### Table of maximum gap near the Fermi level and maximum atomic spin moment for point defects in crystals that contain lanthanum

This entry covers 6 point defects in crystals that contain lanthanum. Their maximum gap near the Fermi level and maximum atomic spin moment were calculated with WC, using SIESTA. PBEsol was used for the preceding structure relaxation.

| crystal | crystal structure | defect | max. gap near the Fermi level (eV) | max. spin moment of an atom (μB) |
|---|---|---|---|---|
| Ba2LaTaO6 | R-3 | Hf-doped, cell of 40 atoms | 3.6 | 0.12 |
| SrLaGaO4 | Imm2 | Sr vacancy, −1.5% biaxial strain in the (100) plane, cell of 34 atoms | 3.5 | 0.53 |
| LaYNb2O8 | C2 | La-on-Nb antisite (site 1 of 2), cell of 24 atoms | 3.4 | 0.37 |
| La2O3 | P-3m1 | V-doped, cell of 45 atoms | 2.7 | 1.74 |
| LaTaO4 | P2_1/c | Ta vacancy, cell of 23 atoms | 2.4 | 0.37 |
| LaFeBi2O6 | R3 | Bi vacancy (3-fold site), cell of 29 atoms | 0.5 | 3.94 |

Crystals with a larger maximum gap near the Fermi level mostly have a smaller maximum atomic spin moment. The tendency has exceptions. Compare the Sr vacancy in SrLaGaO4 with the Ta vacancy in LaTaO4. The maximum gap near the Fermi level of the Sr vacancy in SrLaGaO4 is larger, at 3.5 eV versus 2.4 eV. Its maximum atomic spin moment, at 0.53 μB versus 0.37 μB, is larger all the same. The maximum atomic spin moment ranges from 0.12 μB for Hf-doped Ba2LaTaO6 to 3.94 μB for the Bi vacancy in LaFeBi2O6.